**Calculated density and volume per atom of crystals of space group Pm**

For 14 crystals of space group Pm, I calculated the density and volume per atom with GFN1-xTB as implemented in tblite. The results are collected in the following table. The mean atomic mass in the table is not a result of the calculations but follows directly from the chemical formula.

| crystal | density (g/cm³) | mean atomic mass (u) | volume per atom (Å³) |
|---|---|---|---|
| Ga3BiN4 | 6.84 | 59.3 | 14.39 |
| WMoS4 | 6.57 | 68.0 | 17.18 |
| Ge3SnC4 | 6.00 | 48.1 | 13.31 |
| Ge5Sn2C | 5.56 | 76.6 | 22.88 |
| Ge5Sn3 | 5.49 | 89.9 | 27.20 |
| Ge12SnC3 | 5.30 | 64.1 | 20.10 |
| AlB5As6 | 5.10 | 44.2 | 14.39 |
| TaSi5C6 | 4.65 | 32.8 | 11.71 |
| GaAlAs2 | 4.49 | 61.6 | 22.80 |
| Al7GaAs8 | 4.05 | 53.6 | 21.97 |
| Si8GeSnC10 | 3.85 | 26.8 | 11.55 |
| Si3Ge2C | 3.61 | 40.3 | 18.54 |
| ScB3N4 | 3.58 | 16.7 | 7.72 |
| AlGaInBP4 | 3.58 | 43.3 | 20.10 |

The mean density is 4.04 g/cm³ among the 3 crystals that contain silicon and 5.14 g/cm³ among the others. Looking at the mean atomic masses and densities together, a higher mean atomic mass is mostly accompanied by a higher density. The tendency does not hold for Ge5Sn3 and Ga3BiN4. The mean atomic mass of Ge5Sn3 is higher (89.9 u, against 59.3 u for Ga3BiN4). Its density is lower (5.49 g/cm³, against 6.84 g/cm³). Even with heavier atoms, Ge5Sn3 is less dense than Ga3BiN4. The reason is the volume per atom, which is 27.20 Å³ for Ge5Sn3 and 14.39 Å³ for Ga3BiN4.